### Computed transverse speed of sound, elastic constant C11, elastic constant C44 and mean nearest-neighbour distance for selected crystals that contain titanium

We calculated the transverse speed of sound, elastic constant C11, elastic constant C44 and mean nearest-neighbour distance for 12 crystals that contain titanium with MACE-MPA-0 in MACE 0.3.16. The results are given in the table.

```json
[
  {"crystal": "Mg2HfTiO6", "structure": "R3", "transverse speed of sound (km/s)": 3.8, "C11 (GPa)": 294.59, "C44 (GPa)": 68.07, "mean nearest-neighbour distance (Å)": 1.981},
  {"crystal": "La3TiAl2O9", "structure": "P4/mmm", "transverse speed of sound (km/s)": 4.2, "C11 (GPa)": 337.92, "C44 (GPa)": 117.14, "mean nearest-neighbour distance (Å)": 2.068},
  {"crystal": "LiTi2BiO6", "structure": "P4/mmm", "transverse speed of sound (km/s)": 3.6, "C11 (GPa)": 285.56, "C44 (GPa)": 60.98, "mean nearest-neighbour distance (Å)": 2.090},
  {"crystal": "SrTiO3", "structure": "cubic perovskite", "transverse speed of sound (km/s)": 4.7, "C11 (GPa)": 313.95, "C44 (GPa)": 110.48, "mean nearest-neighbour distance (Å)": 2.135},
  {"crystal": "HfTiC", "structure": "R3m", "transverse speed of sound (km/s)": 2.6, "C11 (GPa)": 296.29, "C44 (GPa)": 37.14, "mean nearest-neighbour distance (Å)": 2.176},
  {"crystal": "Ba3Zr2TiO9", "structure": "P4/mmm", "transverse speed of sound (km/s)": 3.9, "C11 (GPa)": 281.48, "C44 (GPa)": 85.24, "mean nearest-neighbour distance (Å)": 2.232},
  {"crystal": "TiAlRh", "structure": "P3m1", "transverse speed of sound (km/s)": 2.2, "C11 (GPa)": 155.85, "C44 (GPa)": 31.36, "mean nearest-neighbour distance (Å)": 2.605},
  {"crystal": "TiCo2Ag", "structure": "P4/mmm", "transverse speed of sound (km/s)": 3.0, "C11 (GPa)": 251.11, "C44 (GPa)": 121.16, "mean nearest-neighbour distance (Å)": 2.605},
  {"crystal": "TiAlCu", "structure": "I4mm", "transverse speed of sound (km/s)": 3.5, "C11 (GPa)": 178.02, "C44 (GPa)": 99.43, "mean nearest-neighbour distance (Å)": 2.606},
  {"crystal": "Ti2RuMo2", "structure": "I4/mmm", "transverse speed of sound (km/s)": 3.2, "C11 (GPa)": 410.47, "C44 (GPa)": 57.35, "mean nearest-neighbour distance (Å)": 2.673},
  {"crystal": "BaTiSe3", "structure": "cubic perovskite", "transverse speed of sound (km/s)": 2.0, "C11 (GPa)": 78.64, "C44 (GPa)": 21.32, "mean nearest-neighbour distance (Å)": 2.740},
  {"crystal": "TiPt3", "structure": "Cu3Au type", "transverse speed of sound (km/s)": 2.6, "C11 (GPa)": 370.35, "C44 (GPa)": 129.73, "mean nearest-neighbour distance (Å)": 2.788}
]
```

At one end of the range stood TiPt3, with a mean nearest-neighbour distance of 2.788 Å, the largest mean nearest-neighbour distance in the table. At the other end stood Mg2HfTiO6, with 1.981 Å. As a rule, though not without exceptions, the crystals with the larger mean nearest-neighbour distance were those with the lower transverse speed of sound.

Comparing TiAlCu with HfTiC gave a counterexample. The mean nearest-neighbour distance of TiAlCu, 2.606 Å, was larger than that of HfTiC, 2.176 Å, whereas its transverse speed of sound, 3.5 km/s, was higher than the 2.6 km/s found for HfTiC. Nearly equal mean nearest-neighbour distances did not mean similar transverse speeds of sound: TiAlRh and TiAlCu, at 2.605 Å and 2.606 Å, had transverse speeds of sound of 2.2 km/s and 3.5 km/s.